Elastic constant C11 and elastic constant C12 computed for a set of crystals of space group R3m

We report the elastic constant C11 and elastic constant C12 of 9 crystals of space group R3m. All values were computed with SevenNet-0 in SevenNet. Whether every crystal here can be made is not settled by such calculations. Some of them are known only on paper.

| crystal | C11 (GPa) | C12 (GPa) |
|---|---|---|
| MgMnS2 | 81.3 | 41 |
| SrCaNF | 116.7 | 45 |
| Li2Zn2PN | 83.0 | 68 |
| Si3Ge2Sn2C3 | 144.7 | 70 |
| CuPSe2 | 40.6 | 71 |
| LuAlO3 | 266.6 | 130 |
| GeSnCO | 162.3 | 146 |
| Ti4CrFe2Co | 257.8 | 179 |
| TiNb3CN3 | 412.8 | 223 |

We observe a positive trend between the elastic constant C12 and the elastic constant C11. Exceptions may occur. CuPSe2 and SrCaNF form an exception. CuPSe2 leads in elastic constant C12, with 71 GPa against 45 GPa. Its elastic constant C11 is lower nonetheless, with 40.6 GPa against 116.7 GPa.